# Calculated volume per atom and minimum direct gap of crystals of space group P6_3mc

Using the unnamed code, the volume per atom and minimum direct gap were calculated at the PBE level for 15 crystals of space group P6_3mc, and the values are summarised in the following table. The mean atomic mass given in the table is derived from the composition alone and is not a result of the calculations.

| crystal | volume per atom (Å³) | mean atomic mass (u) | minimum direct gap (eV) |
|---|---|---|---|
| CdSe | 29.751 | 95.7 | 0.50 |
| ZnTe | 29.501 | 96.5 | 1.09 |
| CdS | 26.025 | 72.2 | 1.06 |
| Zn2CdSe3 | 25.549 | 80.0 | 0.73 |
| ZnSe | 23.561 | 72.2 | 1.17 |
| La4CdS6O | 22.846 | 73.0 | 2.39 |
| ZnS | 20.168 | 48.7 | 2.03 |
| HfC | 15.770 | 95.3 | 0.87 |
| Na6MgO4 | 13.708 | 20.6 | 2.09 |
| SiSnC2 | 13.353 | 42.7 | 2.08 |
| HfSiC2 | 13.304 | 57.6 | 1.06 |
| Ga2InN3 | 13.153 | 49.4 | 0.47 |
| GeC | 12.215 | 42.3 | 3.04 |
| AlGa2N3 | 11.388 | 34.7 | 2.32 |
| Li6MgO4 | 9.319 | 11.8 | 4.32 |

The minimum direct gap broadly decreases as the mean atomic mass increases across the table. The comparison of ZnTe with Ga2InN3 runs counter to this trend. Although ZnTe has the higher mean atomic mass of the two (96.5 u against 49.4 u), its minimum direct gap is larger (1.09 eV against 0.47 eV). The same holds for La4CdS6O relative to ZnS. Although the mean atomic mass of La4CdS6O (73.0 u) is higher than that of ZnS (48.7 u), the minimum direct gap of La4CdS6O (2.39 eV) is larger than that of ZnS (2.03 eV). The largest minimum direct gap in the table is that of Li6MgO4 (4.32 eV), and the smallest is that of Ga2InN3 (0.47 eV).